## Crystals of space group C222: formation energy, density, Poisson's ratio and minimum optical phonon frequency

Below are the calculated formation energy, density, Poisson's ratio and minimum optical phonon frequency of 13 crystals of space group C222. The calculations used MACE-MPA-0 as implemented in MACE 0.3.16.

| crystal | formation energy (eV/atom) | density (g/cm³) | Poisson's ratio | min. optical phonon at Γ (cm⁻¹) |
|---|---|---|---|---|
| Al8CoCu3 | -0.24 | 4.42 | 0.34 | 74 |
| Al8CuAg3 | 0.01 | 4.86 | 0.39 | 48 |
| Nb2CrSi6 | -0.45 | 5.41 | 0.22 | 169 |
| Si3Sn9O16 | -1.85 | 5.60 | 0.34 | 47 |
| Al8CoNiIr2 | -0.57 | 6.55 | 0.22 | 52 |
| GaInSb2 | 0.01 | 6.81 | 0.34 | 30 |
| WMo2Si6 | -0.41 | 7.47 | 0.23 | 139 |
| Ta2NbSi6 | -0.51 | 7.92 | 0.24 | 124 |
| In8NiAu | -0.08 | 8.00 | 0.40 | 39 |
| In4AuPdSb4 | -0.12 | 8.02 | 0.40 | 25 |
| In8AuPd | -0.17 | 8.09 | 0.42 | 35 |
| NiAuSn8 | -0.09 | 8.10 | 0.38 | 34 |
| AgAuBi8 | 0.04 | 10.77 | 0.44 | 15 |

In most pairs of crystals, the one with the higher minimum optical phonon frequency has the lower Poisson's ratio. The comparison of Al8CuAg3 with GaInSb2 runs against the tendency: the minimum optical phonon frequency of Al8CuAg3 is higher (48 cm⁻¹ against 30 cm⁻¹), whereas its Poisson's ratio is higher (0.39 against 0.34). Averaged over the 5 crystals that contain gold, the Poisson's ratio is 0.41, while the remaining crystals average 0.29.